Crystals that contain chromium: minimum direct gap and maximum atomic spin moment

The table lists the minimum direct gap and maximum atomic spin moment of 9 crystals that contain chromium, calculated with HSE06 in VASP 6.6.1. Crystal structures were relaxed beforehand with PBEsol. The mean atomic masses listed are formula-based values, not calculation results.

```
crystal    structure  minimum direct gap (eV)  max. spin moment of an atom (μB)  mean atomic mass (u)
ScCrO3           R3c                      4.6                               2.8                    29
Cr2O3           R-3c                      4.5                               2.8                    30
LaCrO3          R-3c                      4.5                               2.8                    48
ZnCr2O4     I4_1/amd                      4.3                               2.8                    33
CrSbO3           R3c                      3.8                               2.8                    44
CrBiO3           R3c                      3.5                               2.8                    62
LiCr4BiO8      I-4m2                      3.4                               2.9                    39
LiCr4AsO8      I-4m2                      3.0                               2.9                    30
Mn3CrAgO8       C2/m                      2.1                               3.0                    35
```

Among the listed crystals, minimum direct gap is largest for ScCrO3 (4.6 eV) and smallest for Mn3CrAgO8 (2.1 eV). In most cases the minimum direct gap is smaller where the maximum atomic spin moment is larger.